For 7 crystals that contain iridium, the formation energy and volume per atom were calculated with r2SCAN using VASP, and the results are given in the following table.

| crystal | structure | formation energy (eV/atom) | volume per atom (Å³) |
|---|---|---|---|
| TiZnGaIr | F-43m | -0.5863 | 14.390 |
| Ni3IrSi8 | P4/mmm | -0.4134 | 13.519 |
| VIr2W | Imma | -0.3705 | 14.435 |
| PdIrGe | P4/nmm | -0.2643 | 15.797 |
| IrSe2 | C2/m | -0.3965 | 19.562 |
| ZrIrAs | half-Heusler | -1.0872 | 19.158 |
| NiPt6IrSi8 | Cm | -0.6911 | 14.596 |

The formation energy and the volume per atom did not appear to be related in any clear way for these crystals. Of the crystals in the table, IrSe2 had the largest volume per atom, at 19.562 Å³, and Ni3IrSi8 the smallest, at 13.519 Å³.